Band gap and volume per atom of crystals that contain oxygen

The table listed the band gap and volume per atom of 11 crystals that contain oxygen, calculated with HISS in the unnamed code.

```
crystal               structure  band gap (eV)  volume per atom (Å³)
Ba3TiTa2O9                P-3m1           0.00                13.222
BaTi2PbO6                  Pmm2           3.73                12.514
BaTiO3         cubic perovskite           3.99                12.447
Ba2HfTiO6                P4/mmm           4.10                13.472
BaTiO3                     P4mm           4.11                12.711
Ba2CaTi4PbO12              Fmm2           4.15                12.261
SnO2                     rutile           4.39                11.763
BaCaTi2O6                  Pmm2           4.45                12.007
BaTiO3                      R3m           4.77                12.746
HfO2                   P4_2/nmc           7.10                10.934
MgO                   rock salt           7.95                 9.175
```

- MgO showed the largest band gap in the table (7.95 eV), while the smallest band gap, 0.00 eV, was found for Ba3TiTa2O9.
- A larger band gap mostly went together with a smaller volume per atom.
- Not every crystal followed this tendency. BaTiO3 (R3m), with a band gap of 4.77 eV, had a larger band gap than BaTiO3 (cubic perovskite) (3.99 eV), yet its volume per atom of 12.746 Å³ was larger than the 12.447 Å³ of BaTiO3 (cubic perovskite).
- The tendency did not hold for Ba2HfTiO6 and BaTi2PbO6 either. Of the two, Ba2HfTiO6 had the larger band gap (4.10 eV, against 3.73 eV for BaTi2PbO6), and yet the volume per atom of Ba2HfTiO6, 13.472 Å³, was larger than the 12.514 Å³ of BaTi2PbO6.
- A mean band gap of 3.66 eV was found for the 8 crystals that contain titanium, compared with 6.48 eV for the remainder.

These calculations gave no evidence on whether all the crystals can be made, and some are known only on paper.